### Calculated density and lattice parameter a: crystals of space group P-6m2 that contain nitrogen

Calculated density and lattice parameter a are given here for 8 crystals of space group P-6m2 that contain nitrogen. The method is optB88-vdW, and the program is SIESTA 5.4.2. Unlike the other columns, the mean atomic mass follows directly from the formula.

| crystal | mean atomic mass (u) | density (g/cm³) | a (Å) |
|---|---|---|---|
| AlBN2 | 16.45 | 2.4 | 2.897 |
| B2PN | 16.65 | 2.2 | 2.952 |
| HfAlRu3N3 | 68.84 | 9.4 | 3.171 |
| ScV2BrN2 | 42.46 | 5.3 | 3.119 |
| BN | 12.41 | 2.3 | 2.527 |
| TaNbN2 | 75.47 | 11.4 | 2.961 |
| ZrNbN2 | 53.04 | 7.7 | 3.075 |
| In2PN | 68.66 | 4.5 | 4.035 |

In most pairs of crystals, the one with the larger lattice parameter a also has the higher mean atomic mass. Compare ScV2BrN2 with TaNbN2. The lattice parameter a of ScV2BrN2 is larger: 3.119 Å against 2.961 Å. The mean atomic mass of ScV2BrN2 is lower: 42.46 u against 75.47 u. In the table, 3 crystals contain boron. Their mean lattice parameter a is 2.792 Å, against 3.272 Å for the rest. Compare HfAlRu3N3 and ScV2BrN2. Their lattice parameter a is almost equal: 3.171 Å and 3.119 Å. Their mean atomic mass is not: 68.84 u and 42.46 u. Of the crystals in the table, In2PN has the largest lattice parameter a, at 4.035 Å. The smallest lattice parameter a belongs to BN, at 2.527 Å.